We report the longitudinal speed of sound, Fermi velocity, bulk modulus and Poisson's ratio of 15 crystals that contain niobium. The values were obtained from PBEsol calculations in the unnamed plane-wave code.

| crystal | structure | longitudinal speed of sound (km/s) | mean Fermi velocity (×10⁵ m/s) | bulk modulus (GPa) | Poisson's ratio |
|---|---|---|---|---|---|
| NbW3 | P4/mmm | 5.246 | 7.9 | 287.52 | 0.31 |
| HfNbC2 | P4/mmm | 7.318 | 7.1 | 284.47 | 0.20 |
| NbAlC2 | R-3m | 8.706 | 6.8 | 252.26 | 0.27 |
| NbMo | Cmme | 5.982 | 6.5 | 227.10 | 0.33 |
| TaNbMo2 | Cmm2 | 5.422 | 6.2 | 234.34 | 0.34 |
| Nb2Si | CdI2 type | 5.651 | 5.7 | 161.83 | 0.38 |
| TiNbGe2 | Amm2 | 5.315 | 5.6 | 148.72 | 0.37 |
| NbRh3 | Cu3Au type | 6.544 | 5.4 | 282.62 | 0.26 |
| ZrNbC | R3m | 5.657 | 3.8 | 170.93 | 0.38 |
| NbGaN2 | P3m1 | 6.516 | 3.8 | 191.12 | 0.36 |
| NbVCS | R3m | 7.417 | 3.5 | 204.72 | 0.28 |
| HfNbN2 | Pmm2 | 6.923 | 3.4 | 290.65 | 0.24 |
| NbCo2Ru | P4/mmm | 6.625 | 3.4 | 272.16 | 0.28 |
| Nb2AlN | R-3m | 5.748 | 2.6 | 179.85 | 0.41 |
| NbPt3 | Cu3Au type | 4.672 | 2.6 | 278.87 | 0.35 |

The longitudinal speed of sound is highest for NbAlC2 and lowest for NbPt3. Crystals with a higher longitudinal speed of sound tend to have a lower Poisson's ratio. Nb2AlN and NbW3 run against this tendency. Nb2AlN has the higher longitudinal speed of sound of the two (5.748 km/s against 5.246 km/s), yet its Poisson's ratio is higher (0.41 against 0.31). Nb2Si and NbPt3 likewise run against the tendency. With 5.651 km/s, Nb2Si has a higher longitudinal speed of sound than NbPt3, which has 4.672 km/s. Nevertheless, the Poisson's ratio of Nb2Si is higher: 0.38 versus 0.35. With longitudinal speed of sound values of 6.544 km/s and 6.516 km/s, NbRh3 and NbGaN2 are close in longitudinal speed of sound. Their Poisson's ratio values, 0.26 and 0.36, are clearly apart. A mean longitudinal speed of sound of 7.274 km/s is found for the 4 crystals that contain carbon, while the other crystals average 5.877 km/s.